### Calculated elastic constant C13, elastic constant C12 and formation energy of crystals of space group P4/mmm

The elastic constant C13, elastic constant C12 and formation energy of 8 crystals of space group P4/mmm have been calculated with r2SCAN+rVV10, using the unnamed plane-wave code. The results are collected in the following table.

```
crystal    C13 (GPa)  C12 (GPa)  formation energy (eV/atom)
HfAl2SnO6      130.6        161                       -2.73
HfAl2PbO6      129.8        168                       -2.81
ScPb2SbO6       97.8        114                       -2.07
BaMg4Si3        28.0         24                       -0.35
Ca2ZrTiO6       89.2        149                       -3.43
CaPd5Se         97.9        117                       -0.45
CaHfAl2O6      122.5        134                       -3.26
Sr2ZrTiO6       91.8        128                       -3.55
```

- Crystals with a higher elastic constant C13 tend to have a higher elastic constant C12 as well.
- An exception is found in CaPd5Se and Ca2ZrTiO6: the elastic constant C13 of CaPd5Se is higher (97.9 GPa against 89.2 GPa), yet its elastic constant C12 is lower (117 GPa against 149 GPa).
- The highest elastic constant C13 in the table is found for HfAl2SnO6 (130.6 GPa), the lowest for BaMg4Si3 (28.0 GPa).
- For the 3 entries that contain aluminium, the mean elastic constant C13 comes to 127.6 GPa. The other entries give a mean of 80.9 GPa.